## Crystals of space group R-3 that contain oxygen: minimum direct gaps

Below are minimum direct gaps of 10 crystals of space group R-3 that contain oxygen, calculated with PBE0@PBE using GPAW 26.7.0. The calculations start from structures already relaxed with PBEsol. The column of mean atomic mass is taken from the formulas alone.

```
crystal    mean atomic mass (u)  minimum direct gap (eV)
Li8SnO6                   18.01                    6.558
Al3GaO6                   24.67                    7.355
MgCdC2O6                  25.67                    7.257
MgSnB2O6                  26.06                    6.592
SiGe3O8                   31.16                    4.045
SrSnB2O6                  32.39                    6.970
SnSiO3                    38.96                    4.640
Ca3WO6                    40.01                    5.942
LiBiO3                    52.78                    3.437
Ba2TaBiO6                 76.06                    4.385
```

As a rule, the entries with a higher mean atomic mass are those with a smaller minimum direct gap. Ca3WO6 and SiGe3O8 go against this: Ca3WO6 has the higher mean atomic mass of the two (40.01 u against 31.16 u), yet its minimum direct gap is larger, 5.942 eV against 4.045 eV. Of all entries, Al3GaO6 has the largest minimum direct gap (7.355 eV) and LiBiO3 the smallest (3.437 eV).